## Distance to the site's neighbours, change in volume per atom and substitution energy in point defects in crystals that contain tellurium, calculated values

Calculated data: distance to the site's neighbours, change in volume per atom and substitution energy of 9 point defects in crystals that contain tellurium. Method: PET-OMAD-S. Program: UPET 0.3.1.

| crystal | crystal structure | defect | mean distance to neighbours (Å) | change in volume (%) | substitution energy (eV) |
|---|---|---|---|---|---|
| Sn3TeSe2 | P-3m1 | Sb-doped, cell of 24 atoms | 3.038 | -1.17 | 0.7 |
| Sn4Pb2Te3Se3 | P2/m | In-doped, cell of 24 atoms | 3.024 | -0.54 | 0.0 |
| GeTe | R3m | Au-doped, −1.5% biaxial strain in the (0001) plane, cell of 32 atoms | 2.925 | -1.11 | 0.3 |
| Cd4Te3Se | Pm | In-doped, cell of 32 atoms | 2.754 | 0.65 | 0.4 |
| Mg3Ag2Te4 | P-43m | Sb-doped, cell of 36 atoms | 2.746 | 0.00 | 1.6 |
| HgZnTe2 | I-42d | Bi-doped, cell of 32 atoms | 2.721 | 0.33 | 1.3 |
| Hg2TeS | R3m | Sb-doped, cell of 28 atoms | 2.701 | -0.64 | 0.8 |
| CdTe | P3_121 | Se-doped, cell of 24 atoms | 2.688 | -1.60 | -0.3 |
| CdSiTeC | P3m1 | Al-doped, cell of 36 atoms | 1.896 | 0.01 | -0.4 |

Sorting by substitution energy does not put the distance to the site's neighbours in any clear order. For substitution energy, the top value is 1.6 eV, for Sb-doped Mg3Ag2Te4. The bottom value is -0.4 eV, for Al-doped CdSiTeC. Defects: neutral. Reference for exchanged atoms: the pure elements.